### Density and volume per atom for crystals that contain ruthenium

This table holds 16 crystals that contain ruthenium. Its columns give the density and volume per atom. All values came from PBEsol calculations in GPAW 26.7.0.

| crystal | structure | density (g/cm³) | volume per atom (Å³) |
|---|---|---|---|
| TaRuSb | half-Heusler | 11.714 | 19.08 |
| NiAgRu2 | I4/mmm | 11.424 | 13.40 |
| NiRu | P4/mmm | 11.124 | 11.92 |
| Ru4GeSn3 | R3 | 10.684 | 16.18 |
| Co2NiRu | P4/mmm | 10.332 | 11.16 |
| Cu3Ru | P4/mmm | 10.089 | 12.00 |
| AlRu2Mo | Heusler | 9.714 | 13.89 |
| TiNbRu2 | P4/mmm | 9.654 | 14.75 |
| RuWO4 | Cmmm | 9.033 | 10.69 |
| Cr2FeRuN | P4/mmm | 8.723 | 10.47 |
| CoRu3Si2Ge2 | Pm | 8.664 | 13.50 |
| Ru2W2Si7Ge | Pm | 8.640 | 13.44 |
| ZrRuP | Pnma | 8.265 | 14.95 |
| SrZrRu6Si4 | P6/mmm | 7.877 | 15.77 |
| TiFeRuBiO6 | R3 | 7.417 | 11.41 |
| PtRuS4 | Cmmm | 6.695 | 17.54 |

In these crystals, the volume per atom did not follow the density in any clear way. Density was found as mass per atom over volume per atom. The mass was in u and the volume in Å³. The factor 1.6605 turned this into g/cm³. The 3 crystals that contain nickel had a mean density of 10.960 g/cm³. The others averaged 9.013 g/cm³. These calculations did not show whether every crystal here can be made. Some exist only on paper.